This table holds density of states near the Fermi level and substitution energy for 8 point defects in crystals that contain nickel. The values come from r2SCAN+rVV10 calculations in the unnamed plane-wave code.

| crystal | crystal structure | defect | DOS within 0.4 eV of the Fermi level (states/eV per atom) | substitution energy (eV) |
|---|---|---|---|---|
| AlGa8Ni6 | R-3 | Ge-doped, cell of 30 atoms | 0.260 | 0.437 |
| Al3Ni2 | P-3m1 | Co-doped, cell of 45 atoms | 0.278 | 0.559 |
| NiCuPd4Sn2 | Pmmm | Zn-doped, cell of 32 atoms | 0.425 | 0.177 |
| Ti2Al2NiCu2Ir | P-4m2 | Cd-doped, cell of 32 atoms | 0.515 | 1.335 |
| Co5NiS8 | F-43m | Au-doped, cell of 56 atoms | 0.566 | 1.341 |
| NiIr2RuSi8 | Cmmm | Zn-doped, cell of 24 atoms | 0.254 | 2.555 |
| AlNi | CsCl type | Sc-doped, cell of 32 atoms | 0.476 | 2.415 |
| Ni3PtSi4 | Pm | Co-doped, cell of 32 atoms | 0.265 | -0.086 |

The highest substitution energy belongs to Zn-doped NiIr2RuSi8, the lowest to Co-doped Ni3PtSi4. No clear trend links substitution energy and density of states near the Fermi level across these crystals. Each defect is neutral, and its energy assumes that atoms are exchanged with the pure elements.